For 9 crystals of three elements, the band gap and mean nearest-neighbour distance were calculated with HSEsol, using VASP, and the results are collected in the following table.

| crystal | structure | band gap (eV) | mean nearest-neighbour distance (Å) |
|---|---|---|---|
| CoSiGe | half-Heusler | 0.00 | 2.332 |
| CsNa2P | Heusler | 1.53 | 3.245 |
| MgCdTe2 | Pmc2_1 | 2.35 | 2.782 |
| CsNa2As | Heusler | 1.27 | 3.306 |
| ZnGeAs2 | I-42d | 1.12 | 2.425 |
| KMgF3 | cubic perovskite | 9.55 | 2.142 |
| ZnCdTe2 | Pmc2_1 | 1.79 | 2.672 |
| MgAuSb | half-Heusler | 0.00 | 2.778 |
| ZnBeTe2 | Pmc2_1 | 2.31 | 2.476 |

No clear relation between the band gap and the mean nearest-neighbour distance can be seen in this table.